Comparing crystals that contain mercury by formation energy and mean nearest-neighbour distance

Here are 9 crystals that contain mercury with their formation energy and mean nearest-neighbour distance. Every value comes from a PBEsol calculation run in VASP.

```
crystal              formation energy (eV/atom)  mean nearest-neighbour distance (Å)
Ag2HgGeTe3Se (Ama2)                      −0.076                               2.5997
Hg3Pb2Te4Se (Imm2)                       −0.143                               2.8109
Hg5Te4Se (R3m)                           −0.146                               2.7724
Hg2SeS (Pmn2_1)                          −0.178                               2.5718
ZnHg2Te3 (P3m1)                          −0.211                               2.7261
ZnBeHgTe3 (Cm)                           −0.275                               2.5309
Cd2Hg2TeO3 (P4/mmm)                      −0.321                               2.2607
Zn2Cd9HgS12 (Cm)                         −0.605                               2.4481
AlHgO2 (R-3m)                            −1.863                               2.1424
```

There is a clear tendency here for a higher formation energy to come with a larger mean nearest-neighbour distance. The trend does not hold for Ag2HgGeTe3Se and Hg5Te4Se. With −0.076 eV/atom against −0.146 eV/atom, Ag2HgGeTe3Se is the one whose formation energy is higher, but its mean nearest-neighbour distance is smaller (2.5997 Å against 2.7724 Å).

On average, the formation energy is −0.195 eV/atom for the 6 crystals that contain tellurium and −0.882 eV/atom for the others. Ag2HgGeTe3Se has the highest formation energy in the table, at −0.076 eV/atom, and AlHgO2 the lowest, at −1.863 eV/atom.